**Computed formation energy, net spin moment per atom and volume per atom for crystals that contain platinum**

This table brings together 9 crystals that contain platinum and their formation energy, net spin moment per atom and volume per atom. The numbers come from PBE calculations run in VASP. The mean atomic mass is fixed by the formula, so it is not a calculated result like the rest.

| crystal | formation energy (eV/atom) | net moment per atom (μB) | volume per atom (Å³) | mean atomic mass (u) |
|---|---|---|---|---|
| Zr3Ga3Ni2Pt (P-62c) | -0.742 | 0.00 | 16.6 | 88.37 |
| Mn4Pt3Si (C2) | -0.322 | 0.02 | 14.8 | 104.13 |
| VPdPt2 (P2_1/m) | -0.405 | 0.00 | 14.9 | 136.88 |
| Mn2Fe2Ni7Pt5 (I-42m) | -0.222 | 1.23 | 13.0 | 100.49 |
| MgHfFe2Pt2 (Imm2) | -0.538 | 0.81 | 15.8 | 117.44 |
| LuIn4Ni2Pt2 (P6_3/mmc) | -0.499 | 0.00 | 19.1 | 126.87 |
| NiPtSi3 (Pnma) | -0.381 | 0.00 | 14.6 | 67.61 |
| FeCo5Pt6 (Cmmm) | -0.113 | 1.22 | 13.6 | 126.75 |
| Fe3NiPdPt (Amm2) | -0.103 | 1.66 | 13.1 | 87.95 |

If you sort the crystals by volume per atom, the net spin moment per atom generally falls as you go, if not at every single step. Not every crystal fits, though. MgHfFe2Pt2 has a larger volume per atom than NiPtSi3 (15.8 Å³ against 14.6 Å³), yet a larger net spin moment per atom (0.81 μB against 0.00 μB). The 4 crystals that contain iron have a mean net spin moment per atom of 1.23 μB. The others average 0.00 μB. As a rule, volumes from PBE are slightly larger than measured, so the densities it gives are slightly lower than measured. Not all of these crystals are known to be makeable. Calculations like these cannot show that, and some of the crystals exist only on paper.